## Films that contain zinc: minimum direct gap and ionisation energy

For 11 films that contain zinc, minimum direct gap and ionisation energy were calculated with r2SCAN in VASP 6.6.1 and are tabulated below. Structures were relaxed beforehand with PBEsol.

\begin{tabular}{lrrrr}
\hline
crystal & crystal structure & film & minimum direct gap (eV) & ionisation energy (eV) \\
\hline
MgZnSeS(11-20) & R3m & 8.0 Å & 3.033 & 6.292 \\
Mg5Zn5Te4Se6(11-20) & – & 10 Å, Te at the surface & 2.812 & 6.015 \\
Zn2Cd2TeS3(11-20) & – & 8 Å, Te at the surface & 2.667 & 6.090 \\
Zn3CdHgS5(11-20) & R3m & 5.9 Å & 2.165 & 6.117 \\
ZnGeN2(010) & P2\_1/c & 9.6 Å & 1.813 & 6.045 \\
Zn3Hg2Te5(100) & I-4m2 & 4.4 Å & 1.785 & 5.148 \\
MgZnO2(100) & Pmmn & 9.0 Å & 1.358 & 4.998 \\
Zn3TeS2(10-10) & – & 10 Å, Te at the surface & 1.295 & 4.522 \\
ZnCdO2(11-20) & – & 8 Å, Cd at the surface & 1.099 & 5.920 \\
LiZn2AgP2(110) & – & 8 Å, Ag at the surface & 0.769 & 4.511 \\
ZnSnSb2(110) & – & 9 Å, Sb at the surface & 0.763 & 4.680 \\
\hline
\end{tabular}

A higher ionisation energy tends to go with a larger minimum direct gap. The trend does not hold for Zn3CdHgS5(11-20) and Mg5Zn5Te4Se6(11-20): with a higher ionisation energy (6.117 eV against 6.015 eV), Zn3CdHgS5(11-20) has a smaller minimum direct gap (2.165 eV against 2.812 eV). A mean minimum direct gap of 2.401 eV holds for the 3 crystals that contain magnesium, compared with 1.544 eV for the others.